This table gives the lattice parameter b, formation energy and volume per atom of 7 crystals of space group Ima2 that contain aluminium. The values are results of calculations with PET-OMAD-S in UPET 0.3.1. The mean atomic mass in the table was not computed. It is fixed by the chemical formula.

```
crystal      mean atomic mass (u)  b (Å)  formation energy (eV/atom)  volume per atom (Å³)
GaAlSb2                      85.1  8.676                       -0.12                  28.8
Al2GaInAsP3                  50.8  7.946                       -0.39                  22.1
Al2AsP                       40.0  7.881                       -0.49                  21.6
GaAlP2                       39.7  7.715                       -0.48                  20.3
ZrHfAl                       98.9  6.809                       -0.28                  20.1
YAlN2                        36.0  6.830                       -1.29                  14.0
GaAlN2                       31.2  6.276                       -1.04                  10.9
```

A trend is visible. Crystals with a larger lattice parameter b mostly show a larger volume per atom. YAlN2 is an exception. Its lattice parameter b is larger than that of ZrHfAl (6.830 Å against 6.809 Å). Yet its volume per atom, 14.0 Å³, is smaller than that of ZrHfAl, 20.1 Å³. Among these crystals, the lattice parameter b of GaAlSb2 is largest, namely 8.676 Å. That of GaAlN2 is smallest, namely 6.276 Å. The mean lattice parameter b is 7.847 Å among the 3 crystals that contain phosphorus. It is 7.148 Å among all other entries.